# Density, formation energy and mean nearest-neighbour distance of crystals that contain indium

For 13 crystals that contain indium, the density, formation energy and mean nearest-neighbour distance were calculated with Quantum ESPRESSO at the PBE level and are given in the table. The mean atomic mass given in the table is obtained from the formula, not from the calculations. Calculations of this kind do not show whether all of these crystals can be made. Some of them exist only on paper.

```
crystal,structure,density (g/cm³),formation energy (eV/atom),mean nearest-neighbour distance (Å),mean atomic mass (u)
InCuAgPd,P3m1,9.5,-0.01,2.7352,98.2
Mn6InGeC2,P4/mmm,7.8,-0.08,2.0803,54.1
GaIn3N4,P-43m,6.6,-0.02,2.0662,58.8
GaIn,R-3m,6.5,0.05,3.0807,92.3
Sc3GaIn2N6,C2/m,6.1,-0.78,2.2235,43.2
Ga5In3As4N4,P3m1,5.7,0.07,2.2300,65.5
Y2GaInN4,P-42m,5.4,-0.72,2.1111,52.3
Ga5InSb3As3,Cm,5.3,-0.22,2.5699,87.8
ScInN2,Pna2_1,5.1,-0.78,2.1266,46.9
In4SbAsP2,Pmm2,5.0,-0.18,2.6560,89.7
Sc7InN8,R-3m,4.8,-1.63,2.2609,33.8
Sc3InB,Pm-3m,4.2,-0.40,2.5389,52.1
TiInF4,P-43m,2.8,-2.64,1.9984,39.8
```

Ga5In3As4N4 has the highest formation energy (0.07 eV/atom) and TiInF4 the lowest (-2.64 eV/atom). Crystals with a higher formation energy mostly also have a higher mean atomic mass. The trend is broken by Mn6InGeC2 and Ga5InSb3As3. With -0.08 eV/atom, Mn6InGeC2 has a higher formation energy than Ga5InSb3As3 with -0.22 eV/atom, but the mean atomic mass of Mn6InGeC2 (54.1 u) is lower than that of Ga5InSb3As3 (87.8 u).